### Crystals that contain oxygen and their computed band gaps

The values of band gaps below were calculated, not measured. They cover 13 crystals that contain oxygen and were obtained with PBE0@PBE in GPAW 26.7.0. The crystal structures were relaxed beforehand with PBEsol. The formula of each crystal fixes its mean atomic mass. The calculations play no part in it.

| crystal | structure | mean atomic mass (u) | band gap (eV) |
|---|---|---|---|
| BaZrHfSnO6 | Fmm2 | 62.2 | 4.93 |
| WO3 | P6/mmm | 58.0 | 2.85 |
| KLiBi2O6 | R32 | 56.0 | 1.51 |
| CsLiO | Cmcm | 51.9 | 3.75 |
| TaAlO4 | Cmmm | 45.3 | 4.49 |
| In2Ge2O7 | Fd-3m | 44.3 | 3.74 |
| Nb2B2S7O | Cm | 37.3 | 1.72 |
| SiGe2SnO8 | P2 | 35.0 | 4.79 |
| Li3AlGa2S3O3 | P1 | 27.6 | 4.25 |
| SrCaMg2O8 | P-1 | 25.4 | 6.09 |
| SiO2 | Ima2 | 20.0 | 8.20 |
| SiO2 | P6_422 | 20.0 | 8.22 |
| BPO4 | I-4 | 17.6 | 10.19 |

Crystals with a higher mean atomic mass mostly have a smaller band gap. The tendency does not hold for BaZrHfSnO6 and Nb2B2S7O. BaZrHfSnO6 has a higher mean atomic mass (62.2 u vs. 37.3 u). Its band gap is nonetheless larger (4.93 eV vs. 1.72 eV). BPO4 has the largest band gap in the table, at 10.19 eV. KLiBi2O6 has the smallest, at 1.51 eV.